## Computed effective electron mass, volume per atom and band gap of selected crystals that contain boron

The table below gives the effective electron mass, volume per atom and band gap of 20 crystals that contain boron, which I calculated with r2SCAN in the unnamed code. Unlike the other columns, the mean atomic mass is fixed by the formula.

| crystal | structure | electron mass (mₑ) | mean atomic mass (u) | volume per atom (Å³) | band gap (eV) |
|---|---|---|---|---|---|
| BaSc2B2O7 | R32 | 0.64 | 30.07 | 17.73 | 4.6 |
| LiAgB2Te4 | I-4 | 0.57 | 80.85 | 23.87 | 1.7 |
| BPO4 | I-4 | 0.56 | 17.63 | 10.51 | 8.3 |
| LiAgB2O4 | I-4 | 0.55 | 25.05 | 8.51 | 3.2 |
| K2ScBO4 | F-43m | 0.47 | 24.74 | 15.09 | 3.6 |
| AlGaInBP4 | Pm | 0.45 | 43.28 | 19.17 | 0.9 |
| B6PN5 | P31m | 0.40 | 13.82 | 6.83 | 4.0 |
| AlGa3InBP6 | P1 | 0.37 | 45.64 | 19.40 | 1.5 |
| AgBS2 | I-42d | 0.37 | 45.70 | 16.14 | 2.3 |
| Sc4AlBN6 | P3m1 | 0.35 | 25.14 | 12.46 | 2.2 |
| Al3BAs2P2 | Fmm2 | 0.34 | 37.94 | 19.16 | 1.3 |
| GaBP2 | Cm | 0.31 | 35.62 | 15.51 | 1.2 |
| Al2GaInBN5 | R3m | 0.30 | 31.94 | 10.71 | 1.5 |
| B6Sb5P | P31m | 0.29 | 58.72 | 16.81 | 0.9 |
| YAlBN3 | P3m1 | 0.26 | 28.12 | 11.25 | 1.9 |
| GaAg2BSe3S | P1 | 0.16 | 70.66 | 21.01 | 1.6 |
| AlGaBAs3 | P3m1 | 0.12 | 55.38 | 19.80 | 0.5 |
| InCu2BSe4 | I-4 | 0.11 | 71.08 | 20.59 | 1.0 |
| In3BN4 | P3m1 | 0.07 | 51.41 | 13.29 | 0.4 |
| In5BN6 | P31m | 0.06 | 55.75 | 13.45 | 0.4 |

Where the effective electron mass is larger, the band gap tends to be larger too. AlGaInBP4 and YAlBN3 go against this: AlGaInBP4 has the larger effective electron mass of the two (0.45 mₑ against 0.26 mₑ), yet its band gap is smaller (0.9 eV against 1.9 eV).

With effective electron mass values of 0.56 mₑ and 0.55 mₑ, BPO4 and LiAgB2O4 are almost equal in this respect, yet their band gap differs clearly: 8.3 eV against 3.2 eV. The 4 crystals that contain oxygen have a mean band gap of 4.9 eV, against 1.5 eV for the others.